Films that contain sulfur: minimum direct gap and ionisation energy

We report here the minimum direct gap and ionisation energy of 11 films that contain sulfur, as calculated at the optB86b-vdW level in VASP. Structural relaxation had been performed separately, using r2SCAN, before the properties were calculated.

| crystal | crystal structure | film | minimum direct gap (eV) | ionisation energy (eV) |
|---|---|---|---|---|
| CsLuS2(11-20) | R-3m | 7.9 Å | 2.28 | 4.3 |
| Pb3Se2S(11-20) | P-3m1 | 8.5 Å | 1.26 | 4.7 |
| Mg2SnS3(10-10) | P-3m1 | 13.1 Å | 1.02 | 4.4 |
| K4HfCS6(010) | Imm2 | 17.0 Å | 1.78 | 4.7 |
| Sn2Pb3S5(010) | C2/m | 11.7 Å | 1.28 | 4.5 |
| Cd3SeS2(010) | Imm2 | 12.6 Å | 1.20 | 5.9 |
| Sn3TeSeS(11-20) | P3m1 | 8.5 Å | 1.12 | 4.7 |
| ZnHgS2(11-20) | R3m | 7.9 Å | 1.36 | 6.0 |
| ZnS(10-10) | wurtzite | 13.1 Å | 2.20 | 6.1 |
| Zn5TeS4(100) | I-4m2 | 7.8 Å | 1.38 | 5.2 |
| Cd2SeS(11-20) | P3m1 | 8.4 Å | 1.65 | 6.1 |

The 3 crystals that contain zinc have a mean ionisation energy of 5.8 eV, compared with 4.9 eV for the remainder. For the crystals in the table, the ionisation energy and the minimum direct gap appear to be unrelated.